The table below lists the lattice parameter b, lattice parameter c and mean nearest-neighbour distance of 14 crystals of space group P1 that contain nitrogen, calculated with PBEsol in Quantum ESPRESSO.

```
crystal       b (Å)  c (Å)  mean nearest-neighbour distance (Å)
In8SbAs4PN2    7.95   8.19                               2.4016
Si2GeN4        7.90   7.93                               1.7479
SiGeN2O        7.31   7.35                               1.7065
Zn6AlGa2BN8    6.30   7.53                               1.8017
Ga3In2AsN4     5.93   5.98                               2.0485
HfSi4GeN8      5.79   5.80                               1.7600
Zr2HfSi3N8     5.76   5.75                               1.8071
YZn2InSi2N6    5.69   5.70                               1.8535
Al3Ga2InN6     5.55   6.09                               1.9193
Mg4Si2GeSnN8   5.50   6.63                               1.8679
Zn4SiGe2SnN8   5.50   6.45                               1.8782
TiSi2GeN4O2    5.48   5.49                               1.7039
SiGe2CN4O2     5.12   5.12                               1.5802
ZrHfW2N4O4     5.05   5.20                               1.9790
```

The largest lattice parameter b in the table is found for In8SbAs4PN2 (7.95 Å), and the smallest lattice parameter b for ZrHfW2N4O4 (5.05 Å). On the whole, lattice parameter b increases along with lattice parameter c: where the lattice parameter c is larger, the lattice parameter b is usually larger too. An exception is found for Mg4Si2GeSnN8 and HfSi4GeN8: Mg4Si2GeSnN8 has the larger lattice parameter c of the two (6.63 Å against 5.80 Å), yet its lattice parameter b is smaller (5.50 Å against 5.79 Å). Likewise, for Zn4SiGe2SnN8 and Zr2HfSi3N8 the lattice parameter c is larger for Zn4SiGe2SnN8 (6.45 Å against 5.75 Å), while the lattice parameter b of Zn4SiGe2SnN8 is smaller (5.50 Å against 5.76 Å).